Below are the band gap, mean nearest-neighbour distance, formation energy and density for 7 crystals that contain magnesium. All values were calculated with PBEsol using GPAW.

| crystal | band gap (eV) | mean nearest-neighbour distance (Å) | formation energy (eV/atom) | density (g/cm³) |
|---|---|---|---|---|
| CaMgS2 (P4/mmm) | 2.149 | 2.720 | -1.7881 | 2.6 |
| Mg2GePBr3 (P4/mmm) | 0.000 | 2.707 | -0.8984 | 4.0 |
| MgSi2 (CdI2 type) | 0.000 | 2.525 | 0.0459 | 2.3 |
| Mg2Cd2SeS3 (Amm2) | 1.608 | 2.484 | -0.9902 | 3.8 |
| MgZn2O3 (P-3m1) | 1.863 | 2.118 | -1.8312 | 5.9 |
| MgZn2O3 (Immm) | 1.665 | 2.116 | -1.8352 | 5.9 |
| MgSiO3 (C2/c) | 4.615 | 1.710 | -2.8269 | 3.1 |

Averaged over the 3 crystals that contain oxygen, the band gap is 2.714 eV, compared with 0.939 eV for the rest. A higher formation energy mostly goes with a smaller band gap in this table. CaMgS2 goes against this tendency. Its formation energy is higher than that of MgZn2O3 (Immm) (-1.7881 eV/atom against -1.8352 eV/atom), yet its band gap, 2.149 eV, is larger than the 1.665 eV of MgZn2O3 (Immm).